Maximum atomic spin moments of crystals that contain oxygen

The workflow computed maximum atomic spin moments for 14 crystals that contain oxygen. It used RPBE as the method and Quantum ESPRESSO 7.5 as the program. The results are collected in the following table. Structure relaxation was done in a separate step with PBEsol. Unlike the other values, the mean atomic mass requires no calculation. The formula determines it.

| crystal | structure | mean atomic mass (u) | max. spin moment of an atom (μB) |
|---|---|---|---|
| TiMnO3 | R-3 | 30.16 | 3.87 |
| Mn3SeO6 | R3 | 33.98 | 3.82 |
| TiNbO4 | I-4m2 | 34.13 | 0.34 |
| V2MoSnO8 | Immm | 37.04 | 1.07 |
| Sr2NbRuO6 | I4/m | 46.52 | 0.59 |
| Sr2NbRuO6 | P4/mbm | 46.52 | 0.69 |
| AlRuSb2O6 | C2/m | 46.76 | 0.42 |
| Y2MoN2O2 | P-6m2 | 47.68 | 0.46 |
| Sr2MnWO6 | Fm-3m | 51.00 | 3.16 |
| CdCuO2 | P3m1 | 51.99 | 0.56 |
| BaSrMnWO6 | F-43m | 55.97 | 3.94 |
| W2MoSnO8 | Immm | 59.19 | 0.98 |
| Ba2MnWO6 | Fm-3m | 60.94 | 4.08 |
| FeCoBi2O6 | R3 | 62.87 | 3.52 |

- In this table, the mean atomic mass and the maximum atomic spin moment show no clear relation.
- Mn3SeO6 and TiNbO4 stand close together in mean atomic mass, at 33.98 u and 34.13 u. In maximum atomic spin moment they are clearly apart, at 3.82 μB and 0.34 μB.
- The maximum atomic spin moment is largest for Ba2MnWO6 (4.08 μB) and smallest for TiNbO4 (0.34 μB).
- Of the crystals in the table, 5 contain manganese. Their mean maximum atomic spin moment is 3.77 μB. For the rest the mean is 0.96 μB.